Below are 12 crystals of space group C2/m. Their mean nearest-neighbour distance and maximum zone-centre phonon frequency without LO shift were computed at the PET-OMat-S level with UPET 0.3.1.

```
crystal    mean nearest-neighbour distance (Å)  max. phonon at Γ, no LO shift (cm⁻¹)
Ti4CoIr7                                  2.61                                   315
HfV2IrO8                                  1.96                                   752
NiPtRu2                                   2.62                                   224
Ge3C                                      1.95                                   886
Sr2MnTeO6                                 2.09                                   663
Ni5Pd2                                    2.55                                   247
ZnFeB8                                    1.78                                   871
Mn2PtIr                                   2.58                                   271
Sc3AlN4                                   2.18                                   657
SiGe3                                     2.43                                   437
Zr4CoIr7                                  2.69                                   270
Al3Cu3Ru4                                 2.53                                   345
```

Next we compare the mean nearest-neighbour distance with the maximum zone-centre phonon frequency without LO shift. Crystals with a larger mean nearest-neighbour distance mostly have a lower maximum zone-centre phonon frequency without LO shift. An example against the trend is Ti4CoIr7 compared with Ni5Pd2. With 2.61 Å against 2.55 Å, Ti4CoIr7 has the larger mean nearest-neighbour distance. Its maximum zone-centre phonon frequency without LO shift, however, is higher: 315 cm⁻¹ against 247 cm⁻¹. Look at the column for the mean nearest-neighbour distance. Its largest entry, 2.69 Å, is that of Zr4CoIr7. Its smallest entry, 1.78 Å, is that of ZnFeB8.